# Table: electron affinity, surface energy, mean nearest-neighbour distance and band gap for films that contain titanium

Runs with r2SCAN in the unnamed code give the electron affinity, surface energy, mean nearest-neighbour distance and band gap of 8 films that contain titanium shown below.

| crystal | crystal structure | film | electron affinity (eV) | surface energy (J/m²) | mean nearest-neighbour distance (Å) | band gap (eV) |
|---|---|---|---|---|---|---|
| TiSiO4(100) | Cmmm | 9.4 Å | 6.727 | 0.988 | 1.774 | 1.059 |
| ZrTiO4(110) | C2/m | 7.4 Å | 3.669 | 0.792 | 1.868 | 3.718 |
| K2TiF6(10-10) | P-3m1 | 4.9 Å | 2.246 | 0.270 | 2.060 | 5.390 |
| TiZnO3(10-11) | R-3 | 8.4 Å | 3.790 | 1.270 | 1.856 | 3.127 |
| HfTiO4(001) | P2/c | 5.1 Å | 2.998 | 1.252 | 1.915 | 3.331 |
| MgTiO3(11-20) | R3c | 10.1 Å | 4.022 | 1.544 | 1.876 | 3.265 |
| Sr2TiSnO6(100) | I4/m | 5.6 Å | 2.006 | 1.086 | 2.007 | 3.633 |
| TiO2(110) | rutile | 9.7 Å | 5.951 | 0.956 | 1.884 | 1.746 |

The band gap ranges from 1.059 eV for TiSiO4(100) to 5.390 eV for K2TiF6(10-10). Sorting by electron affinity roughly reverses the order by band gap: the larger the electron affinity, the smaller the band gap, on the whole. Not every pair follows the rule. The electron affinity of ZrTiO4(110) is larger than that of HfTiO4(001), 3.669 eV against 2.998 eV, yet its band gap, 3.718 eV, is larger than that of HfTiO4(001), 3.331 eV.